Maximum zone-centre phonon frequency without LO shift, minimum optical phonon frequency and lattice parameter a calculated for crystals with the spinel structure

Using MACE 0.3.16 with MACE-MPA-0, we computed the maximum zone-centre phonon frequency without LO shift, minimum optical phonon frequency and lattice parameter a of 16 crystals with the spinel structure, and the table reports the results.

```
crystal   max. phonon at Γ, no LO shift (cm⁻¹)  min. optical phonon at Γ (cm⁻¹)    a (Å)
CaY2Se4                                  206.2                               48  12.0692
LiTi2Te4                                 362.5                               26  11.5816
Y2ZnSe4                                  214.8                               48  11.5715
Co2CuTe4                                 247.9                               74  10.7450
FeNi2Te4                                 246.2                               71  10.6369
MnCr2S4                                  265.3                               84  10.2610
FeCo2S4                                  369.7                              121   9.2909
In2CuO4                                  476.4                               71   9.0415
Mg2ZrO4                                  689.0                              136   8.7198
MgIr2O4                                  508.5                              102   8.6958
Mg2SnO4                                  673.1                              140   8.6660
CdNi2O4                                  582.9                             -144   8.5923
TiCu2O4                                  661.0                               53   8.4390
TiNi2O4                                  725.7                              148   8.4344
Al2CoO4                                  695.0                              170   8.1949
MgAl2O4                                  729.3                              244   8.1592
```

Of all entries, MgAl2O4 shows the highest minimum optical phonon frequency and CdNi2O4 the lowest, at 244 cm⁻¹ and -144 cm⁻¹ respectively. Crystals with a higher minimum optical phonon frequency tend to have a higher maximum zone-centre phonon frequency without LO shift as well, although the trend is not strict. An example that departs from the trend is Co2CuTe4. Its minimum optical phonon frequency of 74 cm⁻¹ lies above the -144 cm⁻¹ of CdNi2O4, yet its maximum zone-centre phonon frequency without LO shift is lower: 247.9 cm⁻¹ against 582.9 cm⁻¹.

Negative entries in the table of phonon frequencies correspond to imaginary frequencies. Their presence shows that the structure, as given, is not stable.